We calculated the mean nearest-neighbour distance and density of 15 crystals that contain silicon with SevenNet-0, using SevenNet 0.13.0. The results are listed below.

```
crystal                mean nearest-neighbour distance (Å)  density (g/cm³)
Si7Sn (R3m)                                         2.3791            3.002
Au6Si2B (P-62m)                                     2.5007           13.192
TiPtSi (half-Heusler)                               2.5565            8.748
Si7Sn (R3)                                          2.3929            3.243
HfSi3O8 (P3m1)                                      1.6451            2.694
CePd2Si2 (I4/mmm)                                   2.5766            7.648
NbSi2 (P6_422)                                      2.5903            5.578
Hf4Co4Si7 (I4/mmm)                                  2.4698            9.101
Ni3PtSi4 (R3)                                       2.4005            8.173
Si2GeN4 (P2_1/m)                                    1.7557            3.894
Si3GeSnC3 (R3m)                                     1.9636            4.591
Mg4SiSnO8 (P2/m)                                    1.9651            4.317
Si2SnO6 (C2/c)                                      1.6752            3.965
WSiGe (Amm2)                                        2.6390           10.809
LaNiSi (I4_1md)                                     2.5373            6.134
```

Compared pair by pair, the crystal whose density is higher usually has the larger mean nearest-neighbour distance too. Hf4Co4Si7 and NbSi2 go against this tendency. Hf4Co4Si7 has the higher density (9.101 g/cm³ against 5.578 g/cm³), yet its mean nearest-neighbour distance is smaller: 2.4698 Å against 2.5903 Å. Also compare Au6Si2B with CePd2Si2. Although the density of Au6Si2B is higher (13.192 g/cm³ versus 7.648 g/cm³), its mean nearest-neighbour distance is smaller (2.5007 Å versus 2.5766 Å). WSiGe has the largest mean nearest-neighbour distance in the table, 2.6390 Å, and HfSi3O8 has the smallest mean nearest-neighbour distance, 1.6451 Å.